All values below come from PBEsol calculations in GPAW 26.7.0 and give the lattice parameter a and product of resistivity and mean free path of 12 crystals of the Cu3Au type.

```
crystal  a (Å)  resistivity × mean free path (×10⁻¹⁶ Ω m²)
NaPb3     4.84                                       9.487
NaGe3     4.23                                       6.450
ScAl3     4.07                                      13.157
ZrAl3     4.07                                       9.464
LuPt3     4.03                                      10.241
LiAg3     4.00                                       9.480
AuPt3     3.96                                       6.212
ZrRu3     3.91                                       5.349
TiPd3     3.87                                      31.676
NbRh3     3.85                                       9.368
RhIr3     3.82                                       3.805
TaCo3     3.60                                       9.596
```

At the top in product of resistivity and mean free path stands TiPd3 with 31.676 ×10⁻¹⁶ Ω m², at the bottom RhIr3 with 3.805 ×10⁻¹⁶ Ω m². The table shows no consistent connection between product of resistivity and mean free path and lattice parameter a.